Table: degree of spin polarisation near the Fermi level and maximum atomic spin moment of crystals of two elements

I've put the degree of spin polarisation near the Fermi level and maximum atomic spin moment of 9 crystals of two elements into the table below. The figures come from LDA calculations run in CP2K. These calculations start from structures relaxed earlier with PBEsol. Just to be clear, the mean atomic masses are not computed results but are simply derived from the formulae.

| crystal | degree of spin polarisation (%) | max. spin moment of an atom (μB) | mean atomic mass (u) |
|---|---|---|---|
| CrPb2 (P6_422) | 0.29 | 4.24 | 155.5 |
| MnPb (P2_13) | 42.90 | 3.70 | 131.1 |
| FeNi3 (Cu3Au type) | 58.75 | 2.98 | 58.0 |
| MnSn (P2_13) | 26.50 | 2.74 | 86.8 |
| FeCo (Cmmm) | 65.26 | 2.67 | 57.4 |
| Fe4N (P-43m) | 48.60 | 1.91 | 47.5 |
| ZnCo (P6/mmm) | 46.96 | 1.33 | 62.2 |
| CrGe (P2_13) | 35.22 | 0.90 | 62.3 |
| Mn3Si (Pm-3n) | 42.61 | 0.69 | 48.2 |

There is a general tendency for the degree of spin polarisation near the Fermi level to be lower where the mean atomic mass is higher. MnPb goes against this: its mean atomic mass is higher than that of CrGe (131.1 u against 62.3 u), yet its degree of spin polarisation near the Fermi level is higher (42.90 % against 35.22 %).